# Crystals of space group P3m1 that contain sulfur: formation energy and density

We calculated the formation energy and density of 7 crystals of space group P3m1 that contain sulfur with LDA. The calculations used VASP 6.6.1. The table gives the results.

```
crystal     formation energy (eV/atom)  density (g/cm³)
Zr2Se3S                         -1.431            5.445
HfWSeS3                         -1.109            7.688
Mg5CdTe3S3                      -1.036            3.661
ScAuSeS                         -0.955            6.487
Al2SeS                          -0.809            3.055
Zn5HgS6                         -0.766            5.088
ReWSeS3                         -0.611            8.546
```

The formation energy is highest for ReWSeS3, at -0.611 eV/atom, and lowest for Zr2Se3S, at -1.431 eV/atom. The formation energy does not follow the density in any clear way here.